# Crystals of three elements: density and volume per atom

Calculations with PBE, performed in the unnamed code, provide the density and volume per atom of the 12 crystals of three elements tabulated below.

| crystal | density (g/cm³) | volume per atom (Å³) |
|---|---|---|
| Hf2AlN3 (P3m1) | 8.694 | 13.6 |
| Mn3SiB (Pm-3m) | 6.134 | 11.0 |
| GaCuSe2 (I-42d) | 5.343 | 22.6 |
| La3Hf2C4 (P6/mmm) | 5.290 | 28.7 |
| Ti2SnS (P6/mmm) | 4.612 | 22.2 |
| C3BrN (R-3c) | 4.126 | 10.5 |
| SiSeF2 (P4/mmm) | 3.975 | 15.2 |
| Ga3SbN2 (P6/mmm) | 3.584 | 27.7 |
| Sc2GaS (P6/mmm) | 2.958 | 26.9 |
| WCl2F4 (P-1) | 2.957 | 26.5 |
| KBaCl3 (P6_3/mmc) | 2.287 | 41.1 |
| K3LuN2 (I4/mmm) | 2.103 | 42.1 |

Of all crystals listed, K3LuN2 shows the largest volume per atom (42.1 Å³). At the other end of the range stands C3BrN, with 10.5 Å³. Ordering the crystals by volume per atom shows that the density mostly runs the other way. Those with a larger volume per atom usually have a lower density. A counterexample is provided by GaCuSe2 and C3BrN. The former has the larger volume per atom, 22.6 Å³ as opposed to 10.5 Å³, but the higher density, 5.343 g/cm³ as opposed to 4.126 g/cm³. The higher density of GaCuSe2, despite its larger volume per atom, is explained by its heavier atoms. Their mean mass is 72.80 u, compared with 25.99 u for C3BrN, and this more than offsets the difference in volume.